# Crystals of space group P4/nmm: density of states near the Fermi level, lattice parameter a and density

Below are rVV10 results for 7 crystals of space group P4/nmm. The calculations were run in VASP and give the density of states near the Fermi level, lattice parameter a and density of each crystal.

| crystal | DOS within 0.2 eV of the Fermi level (states/eV per atom) | a (Å) | density (g/cm³) |
|---|---|---|---|
| HfAg | 0.6 | 3.46 | 11.893 |
| TiAg | 0.5 | 2.93 | 7.331 |
| ZrCu | 0.6 | 3.33 | 7.188 |
| ZrIn | 1.3 | 3.90 | 7.183 |
| FeTe | 0.7 | 3.67 | 6.795 |
| CuSnO2 | 0.4 | 3.87 | 5.836 |
| CuO | 0.5 | 3.88 | 5.430 |

The density of HfAg is the highest in this set, at 11.893 g/cm³. At the other end, CuO has a density of 5.430 g/cm³. Lattice parameter a and density tend to move in opposite directions. Where the lattice parameter a is larger, the density is usually lower. An example against the trend is ZrIn. Its lattice parameter a of 3.90 Å exceeds the 3.87 Å of CuSnO2. Its density of 7.183 g/cm³ is nonetheless higher than that of CuSnO2, which is 5.836 g/cm³.